## Formation energy, elastic constant C13 and elastic constant C44 in crystals of space group P-6m2 from calculations

Here, 8 crystals of space group P-6m2 are listed with their formation energy, elastic constant C13 and elastic constant C44. Each value was computed with PET-MAD-S 1.6 in UPET.

```json
[
  {"crystal": "Sr2TlAsI2", "formation energy (eV/atom)": -1.3884, "C13 (GPa)": 16.44, "C44 (GPa)": 14.33},
  {"crystal": "La2TiS2N2", "formation energy (eV/atom)": -1.5063, "C13 (GPa)": 26.65, "C44 (GPa)": 9.38},
  {"crystal": "TiAl2Ag", "formation energy (eV/atom)": -0.1798, "C13 (GPa)": 59.55, "C44 (GPa)": 59.18},
  {"crystal": "TaNb3N4", "formation energy (eV/atom)": -1.3213, "C13 (GPa)": 74.37, "C44 (GPa)": 178.97},
  {"crystal": "RuMoGe", "formation energy (eV/atom)": -0.0807, "C13 (GPa)": 79.20, "C44 (GPa)": 65.23},
  {"crystal": "Ta2Nb3N5", "formation energy (eV/atom)": -1.3663, "C13 (GPa)": 112.71, "C44 (GPa)": 210.58},
  {"crystal": "NbVPC", "formation energy (eV/atom)": -0.8349, "C13 (GPa)": 144.03, "C44 (GPa)": 189.44},
  {"crystal": "PtRu9", "formation energy (eV/atom)": 0.0079, "C13 (GPa)": 146.05, "C44 (GPa)": 117.82}
]
```

Of all crystals in the table, PtRu9 has the highest formation energy, at 0.0079 eV/atom. La2TiS2N2 has the lowest formation energy, at −1.5063 eV/atom. The columns for formation energy and elastic constant C13 show a trend. The elastic constant C13 mostly increases as the formation energy increases. The trend does not hold for TiAl2Ag and Ta2Nb3N5. TiAl2Ag has a formation energy of −0.1798 eV/atom, while Ta2Nb3N5 has −1.3663 eV/atom. However, TiAl2Ag has an elastic constant C13 of 59.55 GPa, which is lower than the 112.71 GPa of Ta2Nb3N5. Likewise, RuMoGe and NbVPC go against the tendency. The formation energy is higher for RuMoGe (−0.0807 eV/atom) than for NbVPC (−0.8349 eV/atom). The elastic constant C13 of RuMoGe (79.20 GPa) is nevertheless lower than that of NbVPC (144.03 GPa).